Table of density, formation energy and volume per atom for crystals that contain antimony

Calculated density, formation energy and volume per atom of 9 crystals that contain antimony (r2SCAN, the unnamed code). The mean atomic mass column comes from the formula alone.

```json
[
  {"crystal": "NaNi4Sb12", "structure": "Im-3", "mean atomic mass (u)": 101.11, "density (g/cm³)": 7.2, "formation energy (eV/atom)": -0.16, "volume per atom (Å³)": 23.22},
  {"crystal": "In4SbAs2P", "structure": "Cm", "mean atomic mass (u)": 95.23, "density (g/cm³)": 5.4, "formation energy (eV/atom)": -0.32, "volume per atom (Å³)": 29.38},
  {"crystal": "In2SbAs", "structure": "Pmn2_1", "mean atomic mass (u)": 106.58, "density (g/cm³)": 5.6, "formation energy (eV/atom)": -0.30, "volume per atom (Å³)": 31.74},
  {"crystal": "La3Sb2S", "structure": "P-3m1", "mean atomic mass (u)": 115.39, "density (g/cm³)": 6.0, "formation energy (eV/atom)": -1.81, "volume per atom (Å³)": 31.88},
  {"crystal": "Ga5In3Sb8", "structure": "I-4m2", "mean atomic mass (u)": 104.20, "density (g/cm³)": 5.5, "formation energy (eV/atom)": -0.21, "volume per atom (Å³)": 31.24},
  {"crystal": "InAu6Sb", "structure": "Pmm2", "mean atomic mass (u)": 177.30, "density (g/cm³)": 15.5, "formation energy (eV/atom)": -0.02, "volume per atom (Å³)": 19.01},
  {"crystal": "Pt7Sb", "structure": "Fm-3m", "mean atomic mass (u)": 185.92, "density (g/cm³)": 19.4, "formation energy (eV/atom)": -0.10, "volume per atom (Å³)": 15.91},
  {"crystal": "NbFeSb", "structure": "half-Heusler", "mean atomic mass (u)": 90.17, "density (g/cm³)": 8.6, "formation energy (eV/atom)": -0.26, "volume per atom (Å³)": 17.33},
  {"crystal": "AlGaInSb2P", "structure": "C222_1", "mean atomic mass (u)": 81.00, "density (g/cm³)": 4.8, "formation energy (eV/atom)": -0.30, "volume per atom (Å³)": 27.76}
]
```

- The volume per atom ranges from 15.91 Å³ for Pt7Sb to 31.88 Å³ for La3Sb2S.
- Crystals with a higher formation energy mostly have a smaller volume per atom.
- The trend does not hold for NaNi4Sb12 and NbFeSb. NaNi4Sb12 has the higher formation energy, -0.16 eV/atom against -0.26 eV/atom, but its volume per atom is larger, 23.22 Å³ against 17.33 Å³.
- For the 5 crystals that contain indium, the volume per atom averages 27.83 Å³. The remaining crystals average 22.09 Å³.